The following values of distance to the site's neighbours, change in volume per atom and substitution energy for 10 sulfur-doped crystals are calculated, not measured. The calculations used MACE-MPA-0 as implemented in MACE.

| crystal | crystal structure | defect | mean distance to neighbours (Å) | change in volume (%) | substitution energy (eV) |
|---|---|---|---|---|---|
| Th3B2C3 | P2/m | S-doped, cell of 32 atoms | 1.79 | 0.49 | -0.63 |
| YSc3AlN5 | R3m | S-doped, cell of 30 atoms | 2.51 | 3.00 | 0.72 |
| Ta2O5 | Cmmm | S-doped, cell of 42 atoms | 2.30 | 1.35 | 4.31 |
| ScGaN2 | R-3m | S-doped, cell of 28 atoms | 2.44 | 4.83 | 1.41 |
| SiGe | Imm2 | S-doped, cell of 32 atoms | 2.62 | -1.14 | 0.34 |
| Ga7Sb3As4 | R3 | S-doped, cell of 28 atoms | 2.52 | -0.31 | -0.10 |
| BN | wurtzite | S-doped, cell of 36 atoms | 1.80 | 5.46 | 6.30 |
| Ga2PN | Cm | S-doped, cell of 32 atoms | 2.43 | 0.17 | -0.55 |
| BeTe | zinc blende | S-doped, cell of 54 atoms | 2.27 | -1.46 | -0.59 |
| Li4Br3Cl | Pm-3m | S-doped, cell of 32 atoms | 2.42 | 3.44 | 2.06 |

In terms of substitution energy, S-doped BN comes top with 6.30 eV and S-doped Th3B2C3 bottom with -0.63 eV. On the whole, the substitution energy tends to be higher where the change in volume per atom is larger. Compare S-doped Th3B2C3 and S-doped SiGe: the change in volume per atom is larger for S-doped Th3B2C3 (0.49 % as opposed to -1.14 %), yet the substitution energy of S-doped Th3B2C3 is lower, at -0.63 eV against 0.34 eV. Only neutral defects are considered, and the pure elements serve as the source and sink of atoms for their energies.